The table lists the mean nearest-neighbour distance and density of 12 crystals that contain aluminium, calculated with r2SCAN in VASP. No calculation lies behind the mean atomic mass. The formula fixes it. Calculations of this kind do not show whether all of these crystals can be made. Some exist only on paper.

| crystal | mean nearest-neighbour distance (Å) | mean atomic mass (u) | density (g/cm³) |
|---|---|---|---|
| Al7Si7Ge2 (P3m1) | 2.416 | 33.17 | 2.5 |
| KAlF4 (I-4m2) | 1.866 | 23.68 | 2.6 |
| Al2GaInP4 (Amm2) | 2.384 | 45.30 | 3.5 |
| Na3Al3Ga2N6 (P-6) | 1.936 | 26.67 | 3.6 |
| SrAlGa (P-6m2) | 2.853 | 61.44 | 3.8 |
| AlIn3AsP3 (P3m1) | 2.497 | 67.41 | 4.5 |
| AlGa3Sb2P2 (Amm2) | 2.468 | 67.70 | 4.6 |
| Al3Co4SiGe4 (I-42m) | 2.386 | 52.94 | 6.2 |
| V12AlSn3 (Pmmm) | 2.477 | 62.15 | 7.0 |
| AlTlCO (P6_3mc) | 1.997 | 64.84 | 8.0 |
| AlCuAg2 (Pmm2) | 2.713 | 76.57 | 8.4 |
| Ta3Al5 (Pmmm) | 2.759 | 84.72 | 8.7 |

Crystals with a larger mean nearest-neighbour distance mostly have a higher mean atomic mass as well. An exception: SrAlGa, with mean nearest-neighbour distance 2.853 Å, has a mean atomic mass of 61.44 u, while AlGa3Sb2P2, with mean nearest-neighbour distance 2.468 Å, has 67.70 u. So SrAlGa has the larger mean nearest-neighbour distance, but its mean atomic mass is lower. The largest mean nearest-neighbour distance in the table belongs to SrAlGa (2.853 Å), the smallest to KAlF4 (1.866 Å).